Formation energy and mean nearest-neighbour distance of crystals that contain vanadium

For 13 crystals that contain vanadium, the formation energy and mean nearest-neighbour distance were calculated with PET-OMat-S using UPET, and the results are given below.

| crystal | formation energy (eV/atom) | mean nearest-neighbour distance (Å) |
|---|---|---|
| V2Te3 (R-3) | -0.31 | 2.7567 |
| BaVSb2 (I4/mmm) | -0.43 | 3.0097 |
| V2S5 (Cmmm) | -0.39 | 2.2671 |
| Sc3V3Tl2C2 (P-4m2) | -0.27 | 2.3075 |
| VCoNiSi6 (I4mm) | -0.31 | 2.3444 |
| Ta2VCN2 (Amm2) | -0.85 | 2.0223 |
| VFe (Cmmm) | -0.10 | 2.4922 |
| CaV2C2 (P4mm) | -0.17 | 2.0795 |
| VMnB8 (P2/m) | -0.28 | 1.8128 |
| VWSb2 (P-3m1) | 0.37 | 2.7586 |
| ZrHfV4H8 (I-4) | -0.33 | 1.8351 |
| Hf2Ti2VN5 (I4/mmm) | -1.61 | 2.0878 |
| Ta2NbVSe8 (P-1) | -0.62 | 2.5482 |

The calculated formation energy was highest for VWSb2 (0.37 eV/atom) and lowest for Hf2Ti2VN5 (-1.61 eV/atom). No clear relation between mean nearest-neighbour distance and formation energy was seen in this table. The mean nearest-neighbour distance of CaV2C2 (2.0795 Å) was close to that of Hf2Ti2VN5 (2.0878 Å). Their formation energy, however, was clearly different, at -0.17 eV/atom and -1.61 eV/atom.